**Crystals that contain nickel with their calculated density of states near the Fermi level and Fermi velocity**

Below are 7 crystals that contain nickel with their density of states near the Fermi level and Fermi velocity. The values come from r2SCAN calculations run in VASP. The structures come from an earlier relaxation with PBEsol. The mean atomic mass is taken from the formula of each crystal. It is not a result of the calculations.

```
crystal   structure  mean atomic mass (u)  DOS within 0.2 eV of the Fermi level (states/eV per atom)  mean Fermi velocity (×10⁵ m/s)
MnCoNi         P3m1                  57.5                                                       1.07                            2.30
MnFeNi         P3m1                  56.5                                                       1.19                            2.92
NiPtRu2          Cm                 114.0                                                       1.06                            3.71
FeNiPtIr       P2/m                 125.5                                                       0.66                            4.28
LuAlNiRe      F-43m                 111.7                                                       0.75                            4.36
Al2CoNi        P2/m                  42.9                                                       0.49                            4.48
NiRuGe2      P4/mmm                  76.3                                                       0.45                            4.61
```

Among these crystals, NiRuGe2 has the highest Fermi velocity (4.61 ×10⁵ m/s) and MnCoNi the lowest Fermi velocity (2.30 ×10⁵ m/s). Crystals with a higher density of states near the Fermi level tend to have a lower Fermi velocity. Compare MnFeNi with MnCoNi. With 1.19 states/eV per atom against 1.07 states/eV per atom, MnFeNi has the higher density of states near the Fermi level. Its Fermi velocity, however, is higher, at 2.92 ×10⁵ m/s against 2.30 ×10⁵ m/s.